### Density, band gap and mean nearest-neighbour distance of crystals of three elements

For 10 crystals of three elements, the table gives density, band gap and mean nearest-neighbour distance as calculated with M06-SX in VASP. Unlike the other columns, the mean atomic mass comes from the formula alone.

| crystal | structure | density (g/cm³) | mean atomic mass (u) | band gap (eV) | mean nearest-neighbour distance (Å) |
|---|---|---|---|---|---|
| ScAlN2 | P4/nmm | 4.16 | 25 | 1.604 | 1.998 |
| CaHfF6 | Fm-3m | 3.55 | 42 | 10.317 | 2.028 |
| ScInN2 | P4/nmm | 6.50 | 47 | 1.859 | 2.251 |
| Zr3HfO8 | I-42m | 7.13 | 48 | 6.530 | 2.056 |
| ZrHfO4 | I4_1/a | 8.27 | 56 | 6.658 | 2.042 |
| ZrHf3O8 | I-42m | 9.43 | 63 | 6.796 | 2.043 |
| Zn3Se2S | P3m1 | 4.94 | 64 | 2.678 | 2.391 |
| InAgS2 | I-42d | 4.84 | 72 | 1.716 | 2.494 |
| Ga2GeSe | I-42d | 5.12 | 73 | 1.418 | 2.451 |
| Cd3Se2S | P3m1 | 5.31 | 88 | 1.629 | 2.594 |

As a rule, where the mean atomic mass is higher, the mean nearest-neighbour distance is larger too. Exceptions exist. For ZrHfO4, the mean atomic mass is 56 u and the mean nearest-neighbour distance 2.042 Å, for ScInN2 they are 47 u and 2.251 Å, so the mean atomic mass of ZrHfO4 is higher while its mean nearest-neighbour distance is smaller. Cd3Se2S has the largest mean nearest-neighbour distance, 2.594 Å, and ScAlN2 the smallest, 1.998 Å.